### Crystals that contain arsenic, calculated minimum optical phonon frequency, formation energy and mean nearest-neighbour distance

Calculated values of minimum optical phonon frequency, formation energy and mean nearest-neighbour distance are given below for 13 crystals that contain arsenic. All calculations used PET-OMat-S and were run in UPET.

```
crystal              min. optical phonon at Γ (cm⁻¹)  formation energy (eV/atom)  mean nearest-neighbour distance (Å)
RbLaAs (Imm2)                                  -55.5                      -0.450                                3.141
CsKCr4As4 (C2/m)                                59.1                      -0.179                                2.626
NaFeAs (P4/nmm)                                123.5                      -0.274                                2.583
CuAgAs2Te2 (Pmn2_1)                             19.6                      -0.015                                2.534
Ga5SbAs4 (Imm2)                                 54.0                      -0.280                                2.508
Cr3Si4As2 (C222)                                95.8                      -0.016                                2.501
ZnGeAs2 (I-42d)                                 70.4                      -0.155                                2.482
LiBeAs (P4/nmm)                                122.3                      -0.493                                2.435
Li2Cd2AsN (R3m)                                 69.7                      -0.155                                2.369
InB2AsP2 (I-4m2)                               100.1                       0.033                                2.128
AlB3As2P2 (Cm)                                  86.4                      -0.092                                2.072
In2B2AsN3 (Pmm2)                              -334.3                       0.087                                1.864
GaB3As2N2 (Amm2)                              -334.8                       0.236                                1.789
```

There is a general tendency for the formation energy to be lower where the mean nearest-neighbour distance is larger. Compare CsKCr4As4 with LiBeAs: mean nearest-neighbour distance 2.626 Å against 2.435 Å, formation energy -0.179 eV/atom against -0.493 eV/atom. Here the larger mean nearest-neighbour distance comes with a higher formation energy, contrary to the tendency. Of the crystals listed, RbLaAs has the largest mean nearest-neighbour distance (3.141 Å) and GaB3As2N2 the smallest (1.789 Å).

Where the table gives a phonon frequency below zero, this is an imaginary frequency, and the structure cannot be regarded as stable in this form.